Calculations with PET-OMat-S, carried out in UPET, yielded the density and mean nearest-neighbour distance of the 16 crystals of space group Cc that contain selenium shown in the table.

| crystal | density (g/cm³) | mean nearest-neighbour distance (Å) |
|---|---|---|
| Cd4Te3Se | 5.46 | 2.7813 |
| Cu2GeSe3 | 5.42 | 2.4155 |
| ZnCd2Se3 | 5.28 | 2.5550 |
| BeCd2Se3 | 5.23 | 2.3961 |
| Cd3TeSeS | 5.22 | 2.6442 |
| InAgSeS | 5.13 | 2.5542 |
| Cu2SiSe3 | 5.10 | 2.3459 |
| GaAgSeS | 5.02 | 2.4116 |
| In2Se3 | 4.96 | 2.6013 |
| Ga2Se3 | 4.77 | 2.4170 |
| MgCd2Se3 | 4.66 | 2.6279 |
| AlGaSe3 | 4.23 | 2.3925 |
| BaSeS | 4.22 | 2.6083 |
| ScAgSeS | 4.17 | 2.5160 |
| Cs5KZnSe4 | 3.99 | 3.1019 |
| Al2Se3 | 3.73 | 2.3851 |

Values of mean nearest-neighbour distance extend from 2.3459 Å, calculated for Cu2SiSe3, up to 3.1019 Å, calculated for Cs5KZnSe4. In the present data, the density and the mean nearest-neighbour distance are not related in any evident way. The mean nearest-neighbour distance increases at every step of the series Al2Se3 2.3851 Å, Ga2Se3 2.4170 Å, In2Se3 2.6013 Å, in which a single element moves down its group.